## Band gap, formation energy and effective electron mass for a set of crystals of space group Cmmm

The band gap, formation energy and effective electron mass of 7 crystals of space group Cmmm are given in the table below. None of these values is measured: each was calculated with PBE+D3(BJ) in Quantum ESPRESSO.

| crystal | band gap (eV) | formation energy (eV/atom) | electron mass (mₑ) |
|---|---|---|---|
| Si3GeO8 | 3.8 | -2.45 | 0.423 |
| CaHgF4 | 2.5 | -2.65 | 0.605 |
| LiAlBr4 | 2.4 | -1.41 | 0.333 |
| Si3CO8 | 2.1 | -1.79 | 0.543 |
| AlCuCl4 | 1.2 | -1.14 | 0.414 |
| AlCuF4 | 0.6 | -2.50 | 0.658 |
| AlCuBr4 | 0.4 | -0.90 | 0.299 |

The data suggest that the formation energy tends to decrease as the effective electron mass increases, even if not every crystal follows this. Si3CO8 and Si3GeO8 are a case where the tendency fails, since Si3CO8 has the larger effective electron mass (0.543 mₑ compared with 0.423 mₑ) but a formation energy that is higher (-1.79 eV/atom compared with -2.45 eV/atom). For AlCuF4 -2.50 eV/atom, AlCuCl4 -1.14 eV/atom, AlCuBr4 -0.90 eV/atom, where one element moves down a group, each step gives a higher value of the formation energy.